Here are 13 crystals that contain manganese. The volume per atom and formation energy in each row come from SevenNet-0 calculations run in SevenNet.

| crystal | structure | volume per atom (Å³) | formation energy (eV/atom) |
|---|---|---|---|
| MgMnS2 | Cm | 17.8 | -0.8769 |
| MnMoB2 | I4_1md | 9.4 | -0.5217 |
| ZrMnAlCo | F-43m | 14.3 | -0.3975 |
| HfMnCo | Imma | 14.0 | -0.3231 |
| Mn2AlCo | F-43m | 11.8 | -0.2397 |
| ScVMnOs | F-43m | 14.8 | -0.1878 |
| MnMoCN | P-6m2 | 9.6 | -0.1388 |
| MnFeNi6 | Cmmm | 11.2 | -0.0403 |
| MnFe4Ni11 | Cm | 11.1 | -0.0330 |
| MnFe3Ni4 | I4/mmm | 11.5 | -0.0198 |
| Mn2FeCo | P4/mmm | 11.2 | 0.0123 |
| RbMnH3 | cubic perovskite | 12.7 | 0.0147 |
| Mn5In6Co | Immm | 19.5 | 0.1278 |

The formation energy ranges from -0.8769 eV/atom for MgMnS2 up to 0.1278 eV/atom for Mn5In6Co. Knowing the formation energy of a crystal in this table tells us little about its volume per atom. Of the crystals here, 4 contain iron. The formation energy averages -0.0202 eV/atom among them and -0.2826 eV/atom among the rest.